Table of Poisson's ratio, elastic constant C11 and elastic constant C33: crystals that contain zinc

Each row below is one of 9 crystals that contain zinc, with its Poisson's ratio, elastic constant C11 and elastic constant C33 as calculated by SevenNet using SevenNet-l3i5.

\begin{tabular}{lrrr}
\hline
crystal & Poisson's ratio & C11 (GPa) & C33 (GPa) \\
\hline
ZnHg4Te4Se (I-4) & 0.339 & 51.4 & 47 \\
Zn3TeSeS (P3m1) & 0.344 & 74.0 & 102 \\
Zn3Si2GeP6 (P31m) & 0.317 & 87.8 & 127 \\
Zn7Se5S2 (R3m) & 0.332 & 99.7 & 108 \\
ScVZn2 (P4/mmm) & 0.374 & 118.2 & 111 \\
Mg3Zn4O7 (R3m) & 0.348 & 200.8 & 218 \\
Zn2AlInO5 (P6\_3/mmc) & 0.347 & 220.0 & 268 \\
TaNb3Zn2Ge4Sb2 (I4mm) & 0.345 & 246.1 & 219 \\
MgZn4O5 (R-3m) & 0.332 & 266.2 & 278 \\
\hline
\end{tabular}

Among the crystals in the table, ScVZn2 has the highest Poisson's ratio at 0.374, and Zn3Si2GeP6 has the lowest at 0.317. We see no clear connection between Poisson's ratio and elastic constant C11 across these crystals. For Zn3TeSeS and TaNb3Zn2Ge4Sb2 the Poisson's ratio is almost the same (0.344 versus 0.345), yet the elastic constant C11 of Zn3TeSeS is 74.0 GPa and that of TaNb3Zn2Ge4Sb2 is 246.1 GPa.